In Quantum ESPRESSO 7.5, with PBE, the minimum direct gap, formation energy and mean nearest-neighbour distance were calculated for 13 crystals that contain germanium, and the table reports the results.

| crystal | structure | minimum direct gap (eV) | formation energy (eV/atom) | mean nearest-neighbour distance (Å) |
|---|---|---|---|---|
| Hf2NiPtGe2 | P-4m2 | 0.6 | -0.83 | 2.58 |
| GeO2 | Pa-3 | 0.8 | -1.37 | 1.95 |
| Ag2GePbSe4 | I-4 | 1.0 | -0.24 | 2.56 |
| ZrHf2GeO8 | Pmm2 | 1.0 | -2.85 | 2.01 |
| ZrPtGe | half-Heusler | 1.7 | -1.01 | 2.68 |
| HfGeO4 | I4_1md | 1.8 | -2.46 | 1.93 |
| HfZn4Si2GeN8 | P1 | 2.7 | -0.62 | 1.87 |
| SiGe2SnO8 | C2 | 2.9 | -1.82 | 1.73 |
| Si5GeC6 | P3m1 | 3.1 | -0.15 | 1.90 |
| HfGeN2O | Cc | 3.3 | -1.26 | 1.84 |
| GeO2 | P3_121 | 3.3 | -1.60 | 1.77 |
| SiGeO4 | Ima2 | 3.9 | -2.15 | 1.66 |
| SiGeO4 | I-4 | 4.7 | -2.16 | 1.65 |

At 4.7 eV, the minimum direct gap of SiGeO4 (I-4) is the largest in the set. That of Hf2NiPtGe2, 0.6 eV, is the smallest. Crystals with a larger mean nearest-neighbour distance mostly have a smaller minimum direct gap. Compare ZrPtGe and GeO2 (Pa-3). Although the mean nearest-neighbour distance of ZrPtGe is larger (2.68 Å against 1.95 Å), its minimum direct gap (1.7 eV) is larger than the 0.8 eV of GeO2 (Pa-3).